# Computed values: density and mean nearest-neighbour distance of crystals of space group P4/mmm

Here are 8 crystals of space group P4/mmm. For each one the table gives the density and mean nearest-neighbour distance. These are calculated values, from PBEsol runs in Quantum ESPRESSO 7.5.

```
crystal,density (g/cm³),mean nearest-neighbour distance (Å)
NiPt2Os,19.46,2.673
Ti4Au3Ir,12.55,2.720
HfAlPd2,11.12,2.678
GePb3Se4,7.84,2.914
MgPbF4,6.36,2.278
ZrZnSeO2,4.99,2.313
Sr2SeO,4.63,2.890
Sc2AsP,4.29,2.666
```

The highest density belongs to NiPt2Os, with 19.46 g/cm³. The lowest density belongs to Sc2AsP, with 4.29 g/cm³. Do not look for a pattern between density and mean nearest-neighbour distance here. The table shows none.